Below are 19 crystals with the half-Heusler structure with their lattice parameter a and longitudinal speed of sound. I computed every value in UPET 0.3.1 at the PET-OMat-S+D3(BJ) level.

| crystal | a (Å) | longitudinal speed of sound (km/s) |
|---|---|---|
| LiZnN | 4.852 | 7.0 |
| LiAlC | 4.855 | 11.0 |
| LiGaC | 4.920 | 7.6 |
| LiInC | 5.360 | 5.6 |
| LiTlC | 5.512 | 4.4 |
| TiCoAs | 5.539 | 6.4 |
| LiZnP | 5.640 | 6.4 |
| HfNiSi | 5.715 | 5.6 |
| LuNiP | 5.775 | 5.1 |
| NbRuP | 5.802 | 6.3 |
| TiPtSi | 5.831 | 5.5 |
| NbRuAs | 5.917 | 5.6 |
| TiPtGe | 5.927 | 4.7 |
| HfPtSi | 6.039 | 4.7 |
| HfPtGe | 6.121 | 4.4 |
| TaRuSb | 6.132 | 5.0 |
| ZrPtGe | 6.145 | 4.9 |
| LuNiSb | 6.179 | 4.5 |
| LuNiBi | 6.315 | 3.8 |

Most crystals with a larger lattice parameter a come out with a lower longitudinal speed of sound. Against this tendency, the longitudinal speed of sound of NbRuAs (5.6 km/s) is higher than that of LiTlC (4.4 km/s), although NbRuAs has a larger lattice parameter a (5.917 Å against 5.512 Å). The mean longitudinal speed of sound comes to 7.0 km/s over the 6 crystals that contain lithium, and to 5.1 km/s over all others. I find the highest longitudinal speed of sound for LiAlC (11.0 km/s) and the lowest longitudinal speed of sound for LuNiBi (3.8 km/s). Although LiZnN (4.852 Å) and LiAlC (4.855 Å) are close in lattice parameter a, their longitudinal speed of sound differs clearly, with 7.0 km/s for LiZnN against 11.0 km/s for LiAlC.